Point defects in crystals that contain tin compared by density of states near the Fermi level, distance to the site's neighbours and change in volume per atom

Below are the density of states near the Fermi level, distance to the site's neighbours and change in volume per atom of 8 point defects in crystals that contain tin. Each value was computed with r2SCAN+D3(BJ) in the unnamed plane-wave code.

| crystal | crystal structure | defect | DOS within 0.4 eV of the Fermi level (states/eV per atom) | mean distance to neighbours (Å) | change in volume (%) |
|---|---|---|---|---|---|
| CuAuSn2 | P312 | 11.1% Ag | 0.33 | 2.847 | 1.07 |
| CdSn5O6 | Pmm2 | 8.33% N | 0.08 | 2.151 | 1.24 |
| NbSnSeS3 | Cm | As-doped, cell of 36 atoms | 0.27 | 2.475 | −0.50 |
| CdAg5Sn2 | Pmm2 | Zn-doped, cell of 32 atoms | 0.25 | 2.958 | −1.06 |
| Ta2Sn3Se10 | C2/m | In-doped, cell of 30 atoms | 0.26 | 2.744 | 0.16 |
| ZrSnTe4 | P-3m1 | In-doped, cell of 24 atoms | 0.33 | 2.939 | −0.23 |
| SnO | P4/nmm | F-doped, cell of 32 atoms | 0.07 | 2.369 | −1.84 |
| Pt3SnSe6S2 | P3m1 | P-doped, cell of 48 atoms | 0.14 | 2.386 | −1.11 |

Of the crystals listed, Zn-doped CdAg5Sn2 has the largest distance to the site's neighbours, 2.958 Å, and CdSn5O6 with 8.33% N has the smallest, 2.151 Å. There is a general tendency for the distance to the site's neighbours to be larger where the density of states near the Fermi level is higher. CuAuSn2 with 11.1% Ag and Zn-doped CdAg5Sn2 run against this tendency. Although the density of states near the Fermi level of CuAuSn2 with 11.1% Ag is higher, 0.33 states/eV per atom as against 0.25 states/eV per atom, its distance to the site's neighbours (2.847 Å) is smaller than that of Zn-doped CdAg5Sn2 (2.958 Å).